# Calculated density, volume per atom and formation energy across crystals of two elements

For 10 crystals of two elements, we calculate the density, volume per atom and formation energy with r2SCAN, running the calculations in the unnamed plane-wave code, and collect the results in the table below. The mean atomic mass is simple arithmetic on the formula, not an output of the calculations.

| crystal | mean atomic mass (u) | density (g/cm³) | volume per atom (Å³) | formation energy (eV/atom) |
|---|---|---|---|---|
| Na3Bi (Fm-3m) | 69 | 4.20 | 27.5 | -0.49 |
| Si7Sn5 (P3m1) | 66 | 4.22 | 25.9 | 0.19 |
| MoPb2 (P6_222) | 170 | 12.80 | 22.1 | 0.70 |
| NiSb2 (Pnnm) | 101 | 7.92 | 21.1 | -0.19 |
| YRh (CsCl type) | 96 | 7.99 | 19.9 | -0.89 |
| MoP (WC type) | 63 | 7.31 | 14.4 | -0.71 |
| RhIr5 (Pmm2) | 177 | 20.77 | 14.2 | 0.08 |
| V5Au (Cmmm) | 75 | 9.04 | 13.8 | -0.05 |
| PtRu11 (Pmm2) | 109 | 13.26 | 13.6 | 0.00 |
| CdH2 (fluorite) | 38 | 5.88 | 10.8 | 0.52 |

The formation energy ranges from -0.89 eV/atom for YRh up to 0.70 eV/atom for MoPb2. In these crystals, the formation energy does not follow the density in any clear way. Similar densities do not guarantee similar formation energies. NiSb2 has 7.92 g/cm³ and -0.19 eV/atom, while YRh has 7.99 g/cm³ and -0.89 eV/atom.